Minimum optical phonon frequency, density and maximum zone-centre phonon frequency without LO shift of crystals of four elements from calculation

We calculated the minimum optical phonon frequency, density and maximum zone-centre phonon frequency without LO shift of 7 crystals of four elements with SevenNet-0 as implemented in SevenNet, and the table that follows reports the values obtained.

```
crystal     structure  min. optical phonon at Γ (cm⁻¹)  density (g/cm³)  max. phonon at Γ, no LO shift (cm⁻¹)
Y3Sc2BN6           Cm                             -466            4.812                                  1175
Sr2SiN2Cl2       C2/m                              -71            3.109                                  1057
Sr2TaSnO6      P4/mmm                               35            6.815                                   613
Na3CaLuSe4      P-43m                               44            3.587                                   246
La2AlBiO6        C2/m                               62            7.166                                   597
Zr2TiWSi4          Pm                               86            6.779                                   382
Li2Mg2PN          R3m                              186            2.137                                   498
```

Of all the crystals listed, Li2Mg2PN shows the highest minimum optical phonon frequency (186 cm⁻¹) and Y3Sc2BN6 the lowest (-466 cm⁻¹). As a rule, though not without exceptions, the crystals with a higher maximum zone-centre phonon frequency without LO shift are those with a lower minimum optical phonon frequency. Not all crystals follow the trend, as Li2Mg2PN and Na3CaLuSe4 show. The maximum zone-centre phonon frequency without LO shift is higher for Li2Mg2PN (498 cm⁻¹ versus 246 cm⁻¹), but the minimum optical phonon frequency of Li2Mg2PN, 186 cm⁻¹, is higher than that of Na3CaLuSe4, 44 cm⁻¹. As recorded in the phonon table that follows, imaginary frequencies are written as negative values. Whenever one appears, the structure cannot be regarded as stable in its present form.